Calculated mean nearest-neighbour distance and surface energy for films with (100) faces

Below, the table shows the mean nearest-neighbour distance and surface energy of 13 films with (100) faces, as we calculate them with PET-OMat-S in UPET.

```
crystal          crystal structure    film  mean nearest-neighbour distance (Å)  surface energy (J/m²)
Ta8Pt(100)                  I4/mmm  19.2 Å                               2.8112                    3.0
Mn2Fe3(100)                   C2/m  17.2 Å                               2.4145                    2.7
TaNbN2(100)                   Imm2   4.4 Å                               2.1080                    2.7
AlGaNi4Re2(100)               C2/m  10.6 Å                               2.4867                    2.2
CoNiPd(100)                   I4mm   3.9 Å                               2.3991                    2.0
Co3Ni2Si10(100)               C2/m  10.9 Å                               2.2931                    1.7
NiGe(100)                     Pnma  13.5 Å                               2.3687                    1.6
TaMnSi4(100)                  C2/m   7.8 Å                               2.4488                    1.4
ZrSeO(100)                  P4/nmm   9.1 Å                               2.3654                    0.8
SrCo2SeC(100)                 I4mm   7.2 Å                               2.1786                    0.8
NiAg2Sn(100)                Pmn2_1   4.6 Å                               2.6854                    0.7
Al2CuAsSe2(100)              I-4m2   9.9 Å                               2.4170                    0.5
AlIn2As3(100)                I-4m2   8.4 Å                               2.5692                    0.5
```

The largest mean nearest-neighbour distance we find is that of Ta8Pt(100), 2.8112 Å, and the smallest mean nearest-neighbour distance is that of TaNbN2(100), 2.1080 Å. The mean nearest-neighbour distance does not follow the surface energy in any clear way here.